Crystals of space group F-43m and their calculated band gap, mean nearest-neighbour distance and density

Listed here are 9 crystals of space group F-43m together with their band gap, mean nearest-neighbour distance and density, which were computed with r2SCAN+D3(BJ)-ATM using the unnamed code. The mean atomic mass is fixed by the formula of each crystal and is therefore not a calculated quantity.

```
crystal	band gap (eV)	mean nearest-neighbour distance (Å)	density (g/cm³)	mean atomic mass (u)
HfGeO4	5.19	1.76	3.47	52.5
ZrSiO4	5.45	1.67	2.18	30.6
Ag8S3O	1.45	2.22	5.70	81.3
HfSiO4	5.35	1.67	3.27	45.1
Mg4SiSnO8	4.01	1.86	4.28	26.6
Ga8SbP7	1.19	2.37	4.43	56.0
TiSiO4	4.60	1.65	1.90	23.3
Ga8Sb7P	0.00	2.56	5.47	90.1
BaSrZrHfO6	4.04	2.25	6.84	59.1
```

Among the entries, Ga8Sb7P has the largest mean nearest-neighbour distance at 2.56 Å, while TiSiO4 has the smallest, at 1.65 Å. In general, a higher density goes along with a larger mean nearest-neighbour distance in this set. This is not without exceptions. Ag8S3O, whose density of 5.70 g/cm³ is higher than that of Ga8SbP7 (4.43 g/cm³), has a mean nearest-neighbour distance of 2.22 Å, which is smaller than the 2.37 Å of Ga8SbP7.